The table lists the minimum direct gap, formation energy, mean nearest-neighbour distance and density of 12 crystals of space group I-42d, calculated with r2SCAN in VASP 6.6.1.

| crystal | minimum direct gap (eV) | formation energy (eV/atom) | mean nearest-neighbour distance (Å) | density (g/cm³) |
|---|---|---|---|---|
| BaGeH2O4 | 5.051 | -1.99 | 1.47 | 4.513 |
| CaSiN2 | 4.660 | -1.47 | 1.92 | 3.322 |
| ZnBeO2 | 3.357 | -2.29 | 1.74 | 4.901 |
| MgGeN2 | 3.163 | -0.76 | 1.92 | 4.425 |
| TiZnN2 | 2.843 | -1.09 | 1.95 | 4.886 |
| Mg2SnO4 | 2.751 | -2.40 | 1.96 | 4.157 |
| SrSiAs2 | 1.378 | -0.75 | 2.55 | 4.325 |
| BeSiAs2 | 1.343 | -0.30 | 2.29 | 4.091 |
| MgGeAs2 | 1.194 | -0.37 | 2.48 | 4.158 |
| MgSnAs2 | 0.975 | -0.42 | 2.62 | 4.402 |
| Lu2SnTe | 0.601 | -0.57 | 2.93 | 6.247 |
| Si2BP | 0.564 | -0.21 | 2.08 | 2.681 |

The minimum direct gap tends to be smaller where the mean nearest-neighbour distance is larger. An exception: the mean nearest-neighbour distance of SrSiAs2 is larger than that of Si2BP (2.55 Å against 2.08 Å), but its minimum direct gap is larger (1.378 eV against 0.564 eV).

The 3 crystals that contain oxygen have a mean minimum direct gap of 3.720 eV, the others one of 1.858 eV. Range of the minimum direct gap: from 0.564 eV for Si2BP to 5.051 eV for BaGeH2O4. CaSiN2 and TiZnN2 have nearly the same mean nearest-neighbour distance (1.92 Å and 1.95 Å) but clearly different minimum direct gaps: 4.660 eV and 2.843 eV.